### Transverse speed of sound, Poisson's ratio and longitudinal speed of sound of crystals of space group Pnma

The table lists the transverse speed of sound, Poisson's ratio and longitudinal speed of sound of 9 crystals of space group Pnma. All values were calculated with PET-MAD-S 1.6 in UPET.

```
crystal	transverse speed of sound (km/s)	Poisson's ratio	longitudinal speed of sound (km/s)
AgSbS	1.278	0.40	3.18
CaPb2	1.047	0.38	2.39
RbTlTe	0.991	0.31	1.90
KTlTe	0.903	0.29	1.66
CsAlH4	1.389	0.29	2.54
CsPbI3	1.133	0.28	2.06
SnAs2S4	1.450	0.28	2.62
CuAsS2	2.233	0.24	3.83
KSn3P3	1.889	0.22	3.15
```

When the crystals are compared, a higher transverse speed of sound is usually matched by a lower Poisson's ratio. Against this tendency, the Poisson's ratio of AgSbS (0.40) is higher than that of KTlTe (0.29), although AgSbS has a higher transverse speed of sound (1.278 km/s against 0.903 km/s). A further exception is given by CsAlH4 and CsPbI3. The transverse speed of sound of CsAlH4 is higher, 1.389 km/s compared with 1.133 km/s. Its Poisson's ratio, however, is higher: 0.29 for CsAlH4, 0.28 for CsPbI3.